The table below lists the elastic constant C33, maximum zone-centre phonon frequency without LO shift and bulk modulus of 9 crystals that contain sulfur, all calculated with PET-OMat-S+D3(BJ) in UPET 0.3.1.

```
crystal,C33 (GPa),"max. phonon at Γ, no LO shift (cm⁻¹)",bulk modulus (GPa)
In4SeS3 (P3m1),39,284.6,30.4
Mg5TeSe2S2 (R3m),77,379.6,49.3
Cu3SbS3 (R3c),65,369.8,49.1
LiInS2 (I-42d),59,401.9,42.0
Sb2Te2S (R3m),33,204.2,16.8
HfGeSn3Se5S5 (P3m1),27,342.2,35.9
In8Te4Se3S (P3m1),39,230.6,26.6
YBiSe2S (R3m),33,249.1,30.5
LiBS2 (I-42d),85,697.3,74.6
```

The elastic constant C33 ranges from 27 GPa for HfGeSn3Se5S5 up to 85 GPa for LiBS2. A higher bulk modulus tends to go with a higher elastic constant C33, although not in every case. This does not hold for HfGeSn3Se5S5 and In8Te4Se3S. The bulk modulus of HfGeSn3Se5S5 is higher (35.9 GPa against 26.6 GPa), but its elastic constant C33 of 27 GPa is lower than the 39 GPa of In8Te4Se3S.